The table below lists the formation energy and mean nearest-neighbour distance of 10 crystals that contain tantalum, as calculated with optPBE-vdW in VASP 6.6.1.

| crystal | structure | formation energy (eV/atom) | mean nearest-neighbour distance (Å) |
|---|---|---|---|
| Ti2TaSi4Ge2 | C222 | -0.36 | 2.591 |
| Ta3NbS8 | R3m | -1.20 | 2.489 |
| TaNb3S8 | R3m | -1.21 | 2.483 |
| TiTa2AlC2 | P6_3/mmc | -0.74 | 2.288 |
| HfTaN2 | P6_3/mmc | -1.44 | 2.239 |
| Ta3NbN2 | P3m1 | -0.87 | 2.189 |
| Ta3MoN2 | P3m1 | -0.68 | 2.174 |
| TiTa3N2 | P3m1 | -1.03 | 2.168 |
| KLiTa2O6 | Fm-3m | -2.84 | 2.166 |
| Ta3VN2 | P3m1 | -0.86 | 2.141 |

The data do not show any evident connection between the mean nearest-neighbour distance and the formation energy. The mean nearest-neighbour distance ranges from 2.141 Å for Ta3VN2 to 2.591 Å for Ti2TaSi4Ge2. Calculations of this type do not indicate whether each of these crystals can be synthesised. Some are known only on paper.